Crystals of space group Pmm2 that contain selenium: minimum direct gap, lattice parameter c, Young's modulus and Poisson's ratio

This table holds calculated values of the minimum direct gap, lattice parameter c, Young's modulus and Poisson's ratio for 8 crystals of space group Pmm2 that contain selenium, obtained with PBE in VASP 6.6.1.

| crystal | minimum direct gap (eV) | c (Å) | Young's modulus (GPa) | Poisson's ratio |
|---|---|---|---|---|
| MgPbSeS | 0.5 | 4.440 | 52.2 | 0.266 |
| MgZn3Se4 | 1.4 | 5.807 | 61.7 | 0.308 |
| MgCdSeS | 1.6 | 5.917 | 45.6 | 0.347 |
| MgZn2HgSe4 | 0.7 | 5.988 | 52.5 | 0.324 |
| Zn2Cd2TeSe3 | 0.4 | 6.112 | 50.2 | 0.322 |
| Mg2Cd2TeSe3 | 1.0 | 6.161 | 39.6 | 0.343 |
| Cd4TeSe2S | 0.3 | 6.210 | 40.4 | 0.347 |
| MgHgTeSe | 0.4 | 6.269 | 36.2 | 0.341 |

The Young's modulus and the Poisson's ratio largely run against each other: a higher Young's modulus usually comes with a lower Poisson's ratio. MgCdSeS and MgHgTeSe go against this tendency: MgCdSeS has the higher Young's modulus (45.6 GPa against 36.2 GPa), yet its Poisson's ratio is higher (0.347 against 0.341). The mean Poisson's ratio is 0.340 among the 4 crystals that contain cadmium and 0.310 among the others. With 52.2 GPa and 52.5 GPa, the Young's modulus of MgPbSeS and MgZn2HgSe4 is almost equal, while the Poisson's ratio is 0.266 for MgPbSeS and 0.324 for MgZn2HgSe4.